Below are 12 crystals of space group R3m. For each one the table gives the Fermi velocity and mean nearest-neighbour distance, as calculated with rev-vdW-DF2 in VASP.

```
crystal   mean Fermi velocity (×10⁵ m/s)  mean nearest-neighbour distance (Å)
BePbTeS                           11.294                                2.373
TaS2                               2.610                                2.476
CuPbTeS                            6.016                                2.430
ZrBeTeC                            3.698                                2.100
MnPtTeS                            3.976                                2.369
ZnNiPBr                            3.783                                2.460
MnNiS2                             2.572                                2.200
TaSeS                              2.640                                2.519
HgSnTeSe                           7.455                                2.989
GePbSeC                            7.626                                2.215
VSiSnC                             2.279                                2.173
AlSbAsP                            8.559                                2.392
```

Of all entries, HgSnTeSe has the largest mean nearest-neighbour distance at 2.989 Å, and ZrBeTeC has the smallest mean nearest-neighbour distance at 2.100 Å. No clear pattern connects mean nearest-neighbour distance with Fermi velocity across the table. BePbTeS and MnPtTeS have nearly the same mean nearest-neighbour distance (2.373 Å and 2.369 Å), but their Fermi velocity differs clearly: 11.294 ×10⁵ m/s against 3.976 ×10⁵ m/s.